The table holds calculated substitution energy, change in volume per atom and distance to the site's neighbours for 13 tin-doped crystals that contain aluminium. The method was PET-OMat-S, and the program was UPET.

<table>
<tr><th>crystal</th><th>crystal structure</th><th>defect</th><th>substitution energy (eV)</th><th>change in volume (%)</th><th>mean distance to neighbours (Å)</th></tr>
<tr><td>AlGaInP3</td><td>Imm2</td><td>Sn-doped, cell of 30 atoms</td><td>2.224</td><td>2.6</td><td>2.67</td></tr>
<tr><td>TiAl6W</td><td>C2/m</td><td>Sn-doped, cell of 24 atoms</td><td>1.369</td><td>2.1</td><td>2.88</td></tr>
<tr><td>Al5Cu3Ru2</td><td>P4/mmm</td><td>Sn-doped, cell of 40 atoms</td><td>1.256</td><td>1.3</td><td>2.83</td></tr>
<tr><td>Al3In2CuO8</td><td>Cm</td><td>Sn-doped, cell of 28 atoms</td><td>1.127</td><td>1.4</td><td>2.14</td></tr>
<tr><td>Al3Ga2InP6</td><td>Cm</td><td>Sn-doped, cell of 36 atoms</td><td>1.027</td><td>1.2</td><td>2.52</td></tr>
<tr><td>TiTaAl6</td><td>P4/mmm</td><td>Sn-doped, cell of 32 atoms</td><td>0.828</td><td>1.4</td><td>2.90</td></tr>
<tr><td>AlGaIn2O6</td><td>P-6m2</td><td>Sn-doped, cell of 30 atoms</td><td>0.805</td><td>0.8</td><td>2.14</td></tr>
<tr><td>Al2In4SbAs5</td><td>Cm</td><td>Sn-doped, cell of 24 atoms</td><td>0.783</td><td>2.8</td><td>2.73</td></tr>
<tr><td>Al2GaSb2As</td><td>Imm2</td><td>Sn-doped, cell of 30 atoms</td><td>0.710</td><td>1.7</td><td>2.80</td></tr>
<tr><td>Zn3Al5</td><td>P2/m</td><td>Sn-doped, cell of 32 atoms</td><td>0.683</td><td>2.8</td><td>2.96</td></tr>
<tr><td>Al4Ag</td><td>P-6m2</td><td>Sn-doped, cell of 40 atoms</td><td>0.539</td><td>2.2</td><td>2.97</td></tr>
<tr><td>Al2GaInN4</td><td>P-42m</td><td>Sn-doped, cell of 32 atoms</td><td>0.394</td><td>−0.2</td><td>2.07</td></tr>
<tr><td>ScAl3In2N6</td><td>P3m1</td><td>Sn-doped, cell of 36 atoms</td><td>−0.040</td><td>−0.6</td><td>2.06</td></tr>
</table>

There is a trend. A larger distance to the site's neighbours tends to go with a larger change in volume per atom. The trend fails for Sn-doped TiTaAl6 and Sn-doped AlGaInP3. Their distance to the site's neighbours values are 2.90 Å and 2.67 Å. Their change in volume per atom values are 1.4 % and 2.6 %. The change in volume per atom of Sn-doped TiTaAl6 is smaller, although its distance to the site's neighbours is larger.

All defects here are neutral, and the energies refer to exchange of atoms with the pure elements.